### Table of Fermi velocity and volume per atom for crystals with the Heusler structure

Calculated values, PBEsol in VASP: Fermi velocity and volume per atom for 9 crystals with the Heusler structure, one row per crystal.

\begin{tabular}{lrr}
\hline
crystal & mean Fermi velocity (×10⁵ m/s) & volume per atom (Å³) \\
\hline
AgAu2Sn & 9.5 & 18.7 \\
Lu2NiIr & 6.4 & 17.8 \\
Ag2PdSn & 9.4 & 17.3 \\
NiAu2Sn & 6.1 & 16.5 \\
TaRu2Sn & 2.1 & 15.8 \\
AuPd2Ge & 6.4 & 15.4 \\
Ti2IrMo & 4.0 & 14.7 \\
Ni2CuMo & 2.0 & 11.9 \\
CrBe2Co & 3.3 & 9.3 \\
\hline
\end{tabular}

Where the Fermi velocity is higher, the volume per atom is usually larger too. The rule is not strict. Ti2IrMo and TaRu2Sn do not fit the trend: Fermi velocity 4.0 ×10⁵ m/s against 2.1 ×10⁵ m/s, yet volume per atom 14.7 Å³ against 15.8 Å³, so the volume per atom of Ti2IrMo is smaller. I get the lowest Fermi velocity for Ni2CuMo (2.0 ×10⁵ m/s) and the highest Fermi velocity for AgAu2Sn (9.5 ×10⁵ m/s).